Computed effective electron mass and band gap of crystals of space group I-4

We consider 10 crystals of space group I-4. Their effective electron mass and band gap were computed in VASP at the mBJ level and are listed below. The crystal structures had been relaxed beforehand with r2SCAN. The mean atomic mass depends only on the formula. It is therefore not an outcome of the calculations.

```
crystal     electron mass (mₑ)  band gap (eV)  mean atomic mass (u)
Mg2GeSnAs4                0.14           1.44                 67.45
AlInAg2Te4                0.16           1.39                108.49
MgAg2GeSe4                0.23           1.54                 78.57
BeCdGe2As4                0.25           0.94                 70.80
ZnAl2Se4                  0.26           3.38                 62.18
CdCuAgSiS4                0.28           1.71                 55.02
NaCdAgSiS4                0.35           2.83                 49.95
Li2AlInTe4                0.62           2.36                 83.26
InTlTeS4                  0.62           1.50                 82.15
SnSiO4                    0.86           5.62                 35.13
```

Among these crystals, the effective electron mass of SnSiO4 is largest, namely 0.86 mₑ. That of Mg2GeSnAs4 is smallest, namely 0.14 mₑ. Crystals with a larger effective electron mass tend to have a larger band gap as well. The rule is not strict. Compare InTlTeS4 and ZnAl2Se4. The effective electron mass of InTlTeS4 is larger, at 0.62 mₑ against 0.26 mₑ. Yet its band gap is smaller: 1.50 eV against 3.38 eV. Calculations of this kind do not show whether all of these crystals can be made. Some of them exist only on paper.